The table below lists the formation energy, density and volume per atom of 12 crystals that contain oxygen, calculated at the r2SCAN+rVV10 level with the unnamed plane-wave code.

| crystal | formation energy (eV/atom) | density (g/cm³) | volume per atom (Å³) |
|---|---|---|---|
| BaCaZr2O6 (Cmmm) | -3.58 | 5.4 | 14.0 |
| MgWO4 (P2/c) | -2.70 | 7.0 | 10.8 |
| KTi2BiO6 (I-42m) | -2.67 | 6.3 | 11.7 |
| AlGa3O6 (R3) | -2.44 | 5.9 | 9.3 |
| ZrGePb2O6 (Amm2) | -2.19 | 8.3 | 13.5 |
| SnSiO4 (P6_3mc) | -2.15 | 2.6 | 22.1 |
| LaZnPO (P4/nmm) | -2.11 | 5.8 | 17.9 |
| MgZn2Cd3O6 (P31m) | -1.58 | 5.9 | 13.8 |
| Cu4SiGeSn2O12 (R3) | -1.47 | 6.6 | 9.9 |
| MgCd3Co2O6 (P31m) | -1.39 | 5.8 | 13.8 |
| CdCo2O4 (Pmmn) | -1.36 | 6.7 | 10.4 |
| MgCd3Cu2O6 (P31m) | -1.17 | 5.9 | 13.7 |

The highest density in the table is found for ZrGePb2O6, at 8.3 g/cm³, and the lowest for SnSiO4, at 2.6 g/cm³. In general, a higher density goes along with a smaller volume per atom in this set. Not all pairs follow the trend. For ZrGePb2O6, the density is higher than for AlGa3O6 (8.3 g/cm³ against 5.9 g/cm³), while the volume per atom of ZrGePb2O6 (13.5 Å³) is larger than that of AlGa3O6 (9.3 Å³). The atoms of ZrGePb2O6 are heavier on average than those of AlGa3O6 (67.42 u against 33.21 u), and this outweighs the larger volume per atom of ZrGePb2O6, so that ZrGePb2O6 is the denser of the two.